Results: maximum shift of a host atom, outward shift of the neighbours and defect formation energy of point defects in crystals that contain hafnium

This page collects the maximum shift of a host atom, outward shift of the neighbours and defect formation energy of 15 point defects in crystals that contain hafnium, as calculated with SevenNet-0 in SevenNet.

| crystal | crystal structure | defect | max. shift of a host atom (Å) | mean outward shift of neighbours (Å) | defect formation energy (eV) |
|---|---|---|---|---|---|
| HfWN | P31m | Hf-on-W antisite, cell of 27 atoms | 0.14 | 0.04 | -1.1 |
| Hf2Ta3NbC6 | Pm | Hf-on-Ta antisite (site 3 of 3), cell of 24 atoms | 0.03 | 0.03 | -0.8 |
| ZrHf2NbO8 | Amm2 | Zr-on-Hf antisite, cell of 24 atoms | 0.05 | 0.02 | 0.6 |
| Hf3Ti2Ga3 | P6_3/mcm | Ti vacancy, cell of 31 atoms | 0.06 | -0.05 | 1.8 |
| ZrHfCrN3 | P3m1 | N vacancy (next to 3 Cr and 3 Hf), cell of 35 atoms | 0.20 | -0.08 | 2.1 |
| ZrHf3N4 | Cmmm | Zr vacancy, +0.75% biaxial strain in the (001) plane, cell of 31 atoms | 0.06 | 0.04 | 2.1 |
| Hf2Pd | I4/mmm | Hf vacancy, cell of 26 atoms | 0.21 | -0.03 | 2.5 |
| ZrHfCN | P3m1 | N vacancy, cell of 35 atoms | 0.15 | 0.06 | 3.0 |
| Zr2HfN3 | Cm | N vacancy (site 1 of 6), cell of 35 atoms | 0.08 | 0.00 | 3.3 |
| Hf4Si2GeSnO16 | P-4m2 | O vacancy (site 3 of 4), cell of 23 atoms | 0.55 | -0.48 | 3.5 |
| ZrHfSiGeO8 | I-4m2 | O vacancy (next to 1 Ge), cell of 35 atoms | 0.47 | -0.39 | 3.7 |
| ZrHfTi2O8 | I-4 | O vacancy (site 2 of 2), cell of 23 atoms | 0.23 | -0.01 | 5.8 |
| HfTi3O8 | Pm | O vacancy (site 6 of 8), cell of 23 atoms | 0.40 | 0.11 | 6.3 |
| Ba2ZrHfO6 | P4/mmm | O vacancy (next to 1 Hf and 1 Zr), cell of 29 atoms | 0.10 | 0.06 | 6.8 |
| HfTiO4 | P2_1 | Hf vacancy, cell of 23 atoms | 0.53 | 0.26 | 15.6 |

The O vacancy in Hf4Si2GeSnO16 has the largest maximum shift of a host atom in the table, at 0.55 Å, while the Hf-on-Ta antisite in Hf2Ta3NbC6 has the smallest maximum shift of a host atom, at 0.03 Å. Broadly speaking, crystals whose defect formation energy is higher mostly have a larger maximum shift of a host atom too. This does not hold for the O vacancy in Ba2ZrHfO6 and the Hf vacancy in Hf2Pd. The defect formation energy of the O vacancy in Ba2ZrHfO6 is higher (6.8 eV against 2.5 eV), but its maximum shift of a host atom of 0.10 Å is smaller than the 0.21 Å of the Hf vacancy in Hf2Pd. The mean maximum shift of a host atom is 0.33 Å for the 7 crystals that contain oxygen and 0.12 Å for all the others. For the defect energies, the defects are neutral and the pure elements serve as the source and sink of atoms.